The table below lists the maximum atomic spin moment and Poisson's ratio of 9 crystals of three elements. All values were calculated with HSE06 in the unnamed code.

| crystal | max. spin moment of an atom (μB) | Poisson's ratio |
|---|---|---|
| Fe2PtSi (F-43m) | 3.34 | 0.3542 |
| BaMnF6 (Fm-3m) | 2.66 | 0.3406 |
| MnZnF6 (Fm-3m) | 2.64 | 0.3284 |
| Gd3GaO6 (R3) | 6.94 | 0.3226 |
| CoPtBr6 (R-3) | 2.69 | 0.2623 |
| CoPtH6 (R-3) | 1.01 | 0.2393 |
| Sr2MnO3 (Immm) | 3.31 | 0.2317 |
| Al2CoNi (Heusler) | 1.46 | 0.2268 |
| CoPtF6 (R-3) | 2.74 | 0.1864 |

We find no clear connection between maximum atomic spin moment and Poisson's ratio among these crystals. For Fe2PtSi the maximum atomic spin moment is 3.34 μB and for Sr2MnO3 it is 3.31 μB, almost the same value. The Poisson's ratio, on the other hand, is 0.3542 for Fe2PtSi and 0.2317 for Sr2MnO3. Of the crystals in the table, Fe2PtSi has the highest Poisson's ratio, 0.3542, and CoPtF6 has the lowest, 0.1864.